### Computed band gap and effective hole mass of selected crystals of space group Cm that contain phosphorus

The table lists the band gap and effective hole mass of 13 crystals of space group Cm that contain phosphorus, calculated with GLLB-SC in GPAW. The crystal structures were relaxed beforehand with PBEsol.

| crystal | band gap (eV) | hole mass (mₑ) |
|---|---|---|
| As2PN5 | 3.4 | 1.622 |
| AsP2N5 | 4.3 | 1.215 |
| B2PN | 1.4 | 0.412 |
| Al4As3P | 2.9 | 0.385 |
| Al5GaP6 | 2.7 | 0.364 |
| Al3GaAsP3 | 2.5 | 0.319 |
| Al2Ga3AsP4 | 2.5 | 0.304 |
| AlGa5P6 | 2.6 | 0.267 |
| Ga3InP4 | 2.1 | 0.238 |
| Ga2AsP | 1.7 | 0.224 |
| Ga5AsP4 | 2.4 | 0.222 |
| Al2GaIn3As3P3 | 2.0 | 0.220 |
| Ga4SbAsP2 | 0.5 | 0.172 |

Of all entries, AsP2N5 shows the largest band gap (4.3 eV) and Ga4SbAsP2 the smallest band gap (0.5 eV). A larger effective hole mass mostly goes with a larger band gap in this table.

B2PN runs against this: its effective hole mass is larger than that of AlGa5P6 (0.412 mₑ against 0.267 mₑ), yet its band gap is smaller (1.4 eV against 2.6 eV). Of the listed crystals, 9 contain gallium. Their mean band gap is 2.1 eV, against 3.0 eV for the remainder.